Computed transverse speed of sound, elastic constant C44 and product of resistivity and mean free path for crystals of space group P4/mmm

What follows is a set of 8 crystals of space group P4/mmm, with the transverse speed of sound, elastic constant C44 and product of resistivity and mean free path of each worked out by calculation with PBEsol in VASP.

| crystal | transverse speed of sound (km/s) | C44 (GPa) | resistivity × mean free path (×10⁻¹⁶ Ω m²) |
|---|---|---|---|
| Ti2CN | 6.3 | 199.39 | 9.2 |
| Co3Cu | 3.1 | 143.15 | 6.2 |
| Al3Rh2Ru | 3.9 | 121.22 | 15.4 |
| TiAl2Rh | 3.4 | 111.33 | 9.9 |
| ZrSiC2 | 5.0 | 99.50 | 14.0 |
| InNi2Au | 2.3 | 97.81 | 21.8 |
| Y3Zn2Ag | 2.3 | 41.37 | 17.5 |
| Y3Zn2Cu | 2.4 | 39.65 | 14.1 |

Where the product of resistivity and mean free path is larger, the elastic constant C44 is usually lower. One pair that breaks the pattern is Al3Rh2Ru and ZrSiC2. Although Al3Rh2Ru has a larger product of resistivity and mean free path (15.4 ×10⁻¹⁶ Ω m², compared with 14.0 ×10⁻¹⁶ Ω m² for ZrSiC2), its elastic constant C44 is higher (121.22 GPa, compared with 99.50 GPa).

InNi2Au and Y3Zn2Cu break the pattern too: InNi2Au has the larger product of resistivity and mean free path (21.8 ×10⁻¹⁶ Ω m² against 14.1 ×10⁻¹⁶ Ω m²), yet its elastic constant C44, at 97.81 GPa, is higher than that of Y3Zn2Cu (39.65 GPa). No crystal in the table has a product of resistivity and mean free path above that of InNi2Au, which comes to 21.8 ×10⁻¹⁶ Ω m², and none falls below that of Co3Cu, at 6.2 ×10⁻¹⁶ Ω m².